## Calculated band gaps of crystals of space group C2/m that contain sulfur

Listed here are 9 crystals of space group C2/m that contain sulfur together with their band gaps, as calculated in VASP 6.6.1 at the HSE06 level. The crystal structures were relaxed beforehand with PBE. The mean atomic mass is not a calculated result but follows directly from the formula.

| crystal | mean atomic mass (u) | band gap (eV) |
|---|---|---|
| Na2LaLuS4 | 61 | 3.35 |
| NaPS3 | 30 | 3.00 |
| KPS3 | 33 | 2.93 |
| LiPS3 | 27 | 2.84 |
| Ba2YCu5S6 | 62 | 1.91 |
| HfZnTl2S4 | 98 | 1.69 |
| Pb3SeS2 | 127 | 0.95 |
| Sn2Pb3S5 | 102 | 0.46 |
| Sb2Te2S | 106 | 0.38 |

Crystals with a larger band gap generally have a lower mean atomic mass, though not without exception. Compare Na2LaLuS4 and LiPS3: the band gap is larger for Na2LaLuS4 (3.35 eV as opposed to 2.84 eV), yet the mean atomic mass of Na2LaLuS4 is higher, at 61 u against 27 u. Crystals that contain phosphorus, of which there are 3, have a mean band gap of 2.92 eV. The rest average 1.46 eV.